Below are the minimum direct gap, ionisation energy and layer spacing of 12 sheets that contain bromine. We calculated them with rev-vdW-DF2, using VASP.

| crystal | form | minimum direct gap (eV) | ionisation energy (eV) | layer spacing (Å) |
|---|---|---|---|---|
| AlTlBr4 | 2 layers | 3.03 | 6.7 | 5.6797 |
| Al2InTlBr8 | 2 layers | 2.29 | 6.4 | 5.7278 |
| CdPbBr4 | 2 layers | 3.01 | 6.9 | 6.3187 |
| AuBr | 2 layers | 1.57 | 5.5 | 6.3729 |
| NbS2Br2 | 2 layers | 1.50 | 5.7 | 6.5284 |
| CdBr2 | turned 180°, Br over Br | 2.94 | 7.3 | 6.9976 |
| PbBr2 | parallel, Br over Br | 2.83 | 7.1 | 7.2206 |
| GaSBr | 2 layers | 1.46 | 6.6 | 7.7389 |
| WMoBr4O4 | 2 layers | 1.02 | 6.9 | 8.4785 |
| WBr2O2 | 2 layers | 0.76 | 6.9 | 8.5643 |
| La2GeBr2 | 2 layers | 0.45 | 4.9 | 9.9243 |
| Ge2PBr | 2 layers | 1.19 | 5.7 | 11.0076 |

On the whole, a crystal with a larger layer spacing has a smaller minimum direct gap. This is a tendency, not a law. CdBr2 and Al2InTlBr8 break the pattern. With 6.9976 Å against 5.7278 Å, CdBr2 has the larger layer spacing. Its minimum direct gap of 2.94 eV is larger than the 2.29 eV of Al2InTlBr8.

PbBr2 and AuBr also break the pattern. PbBr2 has the larger layer spacing, at 7.2206 Å against 6.3729 Å. Yet its minimum direct gap is larger: 2.83 eV against 1.57 eV. With 6.3187 Å and 6.3729 Å, CdPbBr4 and AuBr are nearly level in layer spacing. In minimum direct gap they differ clearly: 3.01 eV against 1.57 eV. The layer spacing ranges from 5.6797 Å for AlTlBr4 to 11.0076 Å for Ge2PBr.